# Computed minimum direct gap, density and mean nearest-neighbour distance of selected crystals that contain magnesium

Listed here are 15 crystals that contain magnesium with their minimum direct gap, density and mean nearest-neighbour distance. The values were calculated with r2SCAN, using VASP. The mean atomic mass requires no calculation beyond the formula itself.

| crystal | structure | minimum direct gap (eV) | mean atomic mass (u) | density (g/cm³) | mean nearest-neighbour distance (Å) |
|---|---|---|---|---|---|
| MgO | Pm-3n | 3.399 | 20.15 | 2.33 | 1.97 |
| MgCl2 | rutile | 5.568 | 31.74 | 2.43 | 2.48 |
| Mg4As2S | P-6m2 | 1.152 | 39.87 | 2.55 | 2.49 |
| Mg5ZnS6 | Cmmm | 2.135 | 31.61 | 3.03 | 2.57 |
| NaLiMg2F6 | Amm2 | 8.182 | 19.25 | 3.12 | 2.00 |
| KMgF3 | cubic perovskite | 8.659 | 24.08 | 3.19 | 2.15 |
| MgScGa | half-Heusler | 0.408 | 46.33 | 3.45 | 2.79 |
| MgZrO3 | P4mm | 3.237 | 32.71 | 3.84 | 2.01 |
| MgCd2S3 | Cmc2_1 | 2.299 | 57.55 | 3.91 | 2.48 |
| CsMgSb | P4/nmm | 1.229 | 92.99 | 4.20 | 3.24 |
| MgZn8CdSe10 | P3m1 | 1.538 | 72.47 | 5.08 | 2.47 |
| MgSc2HfO6 | Imm2 | 3.584 | 38.87 | 5.41 | 2.01 |
| MgCdSe2 | P-3m1 | 1.371 | 73.66 | 5.58 | 2.79 |
| MgCd4O5 | R-3m | 0.622 | 55.39 | 7.42 | 2.30 |
| Mg2Hg3O5 | Imm2 | 0.600 | 73.04 | 8.25 | 2.03 |

At one end of the range stands KMgF3, with a minimum direct gap of 8.659 eV. At the other stands MgScGa, with 0.408 eV. The mean atomic mass and the minimum direct gap broadly move in opposite directions: where the former is higher, the latter is usually smaller.

One exception is MgCdSe2: its mean atomic mass of 73.66 u is higher than the 46.33 u of MgScGa, but its minimum direct gap, 1.371 eV, is larger than that of MgScGa, 0.408 eV. With a mean atomic mass of 31.74 u, MgCl2 nearly matches Mg5ZnS6 (31.61 u). Its minimum direct gap of 5.568 eV, however, is clearly different from the 2.135 eV of Mg5ZnS6.